# Densities of states near the Fermi level of crystals that contain titanium

Using VASP with PBE, we calculated the densities of states near the Fermi level of 12 crystals that contain titanium. The table summarises these values. The crystal structures used here had been relaxed beforehand with PBEsol. Unlike the other columns, the mean atomic mass needs no calculation of the crystal. The formula fixes it.

| crystal | structure | DOS within 0.2 eV of the Fermi level (states/eV per atom) | mean atomic mass (u) |
|---|---|---|---|
| Ba2TiNbO6 | P4/mmm | 0.21 | 51.1 |
| TiTaC2 | R-3m | 0.30 | 63.2 |
| TiSiGe | Fdd2 | 0.36 | 49.5 |
| TiSi2 | Fddd | 0.36 | 34.7 |
| TiFeO3 | R-3 | 0.40 | 30.3 |
| HfTi4N5 | Immm | 0.40 | 44.0 |
| ZrTiNbN3 | Imm2 | 0.40 | 45.7 |
| TiNbSi4 | Amm2 | 0.42 | 42.2 |
| HfTi3N2 | Amm2 | 0.47 | 58.4 |
| HfTi2MoN4 | P4/mmm | 0.49 | 53.3 |
| Ti3IrSi4 | Pm | 0.55 | 56.0 |
| ZrTi5 | P-6m2 | 1.01 | 55.1 |

We find no clear connection between the mean atomic mass and the density of states near the Fermi level in these crystals. For the density of states near the Fermi level, the two extremes are ZrTi5, at 1.01 states/eV per atom, and Ba2TiNbO6, at 0.21 states/eV per atom.